The table below lists the mean nearest-neighbour distance and surface energy of 6 films with (110) faces that contain gold, all calculated with PBEsol in GPAW.

| crystal | crystal structure | film | mean nearest-neighbour distance (Å) | surface energy (J/m²) |
|---|---|---|---|---|
| GaCoAgAu(110) | P4mm | 8.2 Å | 2.5089 | 1.3 |
| Au(110) | fcc | 8.7 Å | 2.8224 | 1.2 |
| MgAu(110) | CsCl type | 6.9 Å | 2.7848 | 1.0 |
| InAgAu(110) | half-Heusler | 6.8 Å | 2.7159 | 0.8 |
| InAuSn2(110) | P4/mmm | 4.8 Å | 2.9941 | 0.5 |
| InAu(110) | P4/mmm | 15.6 Å | 2.9218 | 0.5 |

Look down the table and a trend appears: crystals whose surface energy is higher usually have a mean nearest-neighbour distance that is smaller. The trend does not hold for Au(110) and InAgAu(110). With 1.2 J/m² against 0.8 J/m², Au(110) is the one whose surface energy is higher, but its mean nearest-neighbour distance is larger (2.8224 Å against 2.7159 Å). The 3 crystals that contain indium have a mean surface energy of 0.6 J/m², compared with 1.2 J/m² for the rest.